For 15 crystals of three elements, the minimum direct gap and isotopically pure lattice thermal conductivity at 300 K given here were obtained from PBEsol calculations carried out with the unnamed code.

| crystal | structure | minimum direct gap (eV) | lattice thermal conductivity at 300 K, single isotopes (W/(m K)) |
|---|---|---|---|
| BeHg2S3 | Imm2 | 0.53 | 2.03 |
| MgZnO2 | Pmc2_1 | 2.03 | 31.34 |
| TiSi3O8 | Cmmm | 1.75 | 23.84 |
| Ga3AlAs4 | P-43m | 0.75 | 30.11 |
| CuBSe2 | I-42d | 1.35 | 8.93 |
| Zn3CdSe4 | P-4m2 | 0.94 | 7.75 |
| Zn3CdSe4 | Pmm2 | 0.94 | 7.91 |
| RbInTe2 | I4/mcm | 1.31 | 1.04 |
| ZnCd2Se3 | P3m1 | 0.55 | 5.13 |
| Al6AsN5 | P31m | 2.77 | 45.49 |
| ZnCdSe2 | Pmn2_1 | 0.75 | 5.20 |
| In2CdO4 | spinel | 1.03 | 15.33 |
| MgZn4S5 | I-4m2 | 2.25 | 18.04 |
| MgHfN2 | R-3m | 2.24 | 19.67 |
| PtSnS4 | Imma | 0.97 | 14.76 |

There is a general tendency for the minimum direct gap to be larger in crystals whose isotopically pure lattice thermal conductivity at 300 K is higher. Ga3AlAs4 and CuBSe2 go against this: Ga3AlAs4 has the higher isotopically pure lattice thermal conductivity at 300 K of the two (30.11 W/(m K) against 8.93 W/(m K)), yet its minimum direct gap is smaller (0.75 eV against 1.35 eV). The comparison of Zn3CdSe4 (P-4m2) with RbInTe2 yields an exception too, because the isotopically pure lattice thermal conductivity at 300 K of Zn3CdSe4 (P-4m2) is higher (7.75 W/(m K) against 1.04 W/(m K)) and yet its minimum direct gap is smaller, 0.94 eV as opposed to 1.31 eV for RbInTe2. The isotopically pure lattice thermal conductivity at 300 K ranges from 1.04 W/(m K) for RbInTe2 up to 45.49 W/(m K) for Al6AsN5.